Effective electron mass, band gap and mean nearest-neighbour distance of crystals that contain tantalum

Values of effective electron mass, band gap and mean nearest-neighbour distance for 7 crystals that contain tantalum. They were calculated in VASP with SCAN+rVV10.

\begin{tabular}{lrrr}
\hline
crystal & electron mass (mₑ) & band gap (eV) & mean nearest-neighbour distance (Å) \\
\hline
ScTaSn2O6 (Fm-3m) & 0.26 & 2.2 & 2.160 \\
TaIrGe (half-Heusler) & 0.27 & 1.1 & 2.565 \\
TaAgO3 (cubic perovskite) & 0.35 & 2.2 & 2.136 \\
KTaO3 (cubic perovskite) & 0.41 & 2.5 & 2.154 \\
TaPb2BiO6 (Pmm2) & 0.55 & 1.5 & 2.080 \\
ScTaPb2O6 (Pmm2) & 0.33 & 2.8 & 2.042 \\
LaTaSn2O6 (Fm-3m) & 0.28 & 1.5 & 2.218 \\
\hline
\end{tabular}

A larger band gap mostly goes with a smaller mean nearest-neighbour distance in this table. ScTaSn2O6 goes against this: its band gap is larger than that of TaPb2BiO6 (2.2 eV against 1.5 eV), yet its mean nearest-neighbour distance is larger (2.160 Å against 2.080 Å).